Crystals that contain niobium: volume per atom and density

Calculations with vdW-DF-cx in SIESTA 5.4.2 supplied the volume per atom and density shown for the 6 crystals that contain niobium in this table. The mean atomic mass in the table is not a calculated result but follows directly from the chemical formula.

```
crystal             volume per atom (Å³)  mean atomic mass (u)  density (g/cm³)
Nb2C (Pnma)                         13.9                    66              7.9
ZrNbC2 (P-3m1)                      11.9                    52              7.2
NbMoTe2Se2 (P-6m2)                  23.3                   100              7.1
NbTe4 (P4/mcc)                      29.1                   121              6.9
Ti2NbWO8 (Immm)                     11.0                    42              6.3
NbO2 (rutile)                       11.8                    42              5.9
```

On the whole, the volume per atom follows the mean atomic mass. Where the mean atomic mass is higher, the volume per atom is usually larger too. No crystal here exceeds NbTe4 in volume per atom, and none falls below Ti2NbWO8, whose value of 11.0 Å³ compares with 29.1 Å³ for NbTe4.